Below are 11 crystals of four elements. For each, the bulk modulus and transverse speed of sound are given. The values come from PBEsol calculations in VASP 6.6.1.

```
crystal     structure  bulk modulus (GPa)  transverse speed of sound (km/s)
TiVCN          P4/mmm                 305                             6.050
Mg2Al3GaO8       R-3m                 188                             4.845
Y2ScInN4           Cm                 175                             4.097
Ba2MgSO6        Fm-3m                 138                             3.563
ZrTiCo2Bi2      P-4m2                 135                             2.481
Sr3CaZn2N4       Amm2                  75                             2.925
ZnAl2SiAs4      I-42m                  74                             3.140
CaMg2CdS4          Cm                  52                             2.037
Cd4Te2SeS         R3m                  47                             1.609
NaTlGeF6        F-43m                  36                             1.770
RbCeSeO          Pmm2                  29                             1.560
```

There is a positive tendency. Where the bulk modulus is higher, the transverse speed of sound is mostly higher too. An exception: ZrTiCo2Bi2 has a higher bulk modulus than ZnAl2SiAs4 (135 GPa against 74 GPa). Its transverse speed of sound is lower all the same (2.481 km/s against 3.140 km/s). For the 3 crystals that contain nitrogen, the bulk modulus averages 185 GPa. The remaining crystals average 87 GPa. The bulk modulus ranges from 29 GPa for RbCeSeO to 305 GPa for TiVCN.